**Electronic permittivity and volume per atom for a set of crystals that contain oxygen**

All the values in the table below come from calculations, not measurements: r2SCAN+D3(BJ)-ATM in the unnamed code was used to work out the electronic permittivity and volume per atom of 10 crystals that contain oxygen.

```
crystal              structure  electronic relative permittivity  volume per atom (Å³)
ZnGeO3                     R3c                             4.271                  9.43
ZnGeO3                     R-3                             3.998                  9.80
Mg4SiSnO8                F-43m                             3.160                 10.30
Mg2Zn2SiSnO8              Imm2                             3.621                 10.44
YV2GaO8                    I-4                             5.372                 10.70
YV2InO8                    I-4                             4.968                 11.29
CsTaO3        cubic perovskite                             5.688                 13.82
Y2InCu3O6                 C2/m                             4.774                 14.70
YAgO2                     R-3m                             4.616                 16.37
Zr3TiN4O2                 Amm2                             5.821                 16.77
```

The electronic permittivity and the volume per atom tend to rise together in this table, although not without exception. Not every pair follows this. The volume per atom of YV2GaO8 (10.70 Å³) is smaller than that of YAgO2 (16.37 Å³), even though YV2GaO8 has a higher electronic permittivity, 5.372 against 4.616.